The table lists the maximum zone-centre phonon frequency without LO shift and formation energy of 17 crystals of space group P3m1 that contain chlorine, all calculated with PET-OMat-S in UPET.

```
crystal     max. phonon at Γ, no LO shift (cm⁻¹)  formation energy (eV/atom)
Cs3BiSbCl9                                 288.6                     -1.6473
Cs3SbAsCl9                                 307.1                     -1.5656
Ca2SbCl                                    229.8                     -1.5361
LiAgCl2                                    316.0                     -1.2800
Na2CuBr2Cl                                 216.8                     -1.2292
Li2CuBr2Cl                                 344.8                     -1.2275
LiAuCl2                                    333.7                     -0.9842
Cd2AsCl                                    202.0                     -0.4601
Cd2PCl                                     290.9                     -0.4517
Cd2SbCl                                    166.2                     -0.3942
CuAg2Br2Cl                                 168.7                     -0.3861
CuAuCl2                                    288.0                     -0.2734
ZnHgBiCl                                   166.7                     -0.2579
CoNiPCl                                    423.0                     -0.1537
CuAu2Br2Cl                                 161.9                     -0.0297
Au2BrCl                                    262.2                     -0.0040
Cu2NCl                                     543.1                      0.2035
```

Cu2NCl shows the highest formation energy in the table (0.2035 eV/atom), Cs3BiSbCl9 the lowest (-1.6473 eV/atom). The maximum zone-centre phonon frequency without LO shift and the formation energy show no evident connection here. Moving down the group, the formation energy rises at some steps and falls at others (Cd2PCl -0.4517 eV/atom, Cd2AsCl -0.4601 eV/atom, Cd2SbCl -0.3942 eV/atom).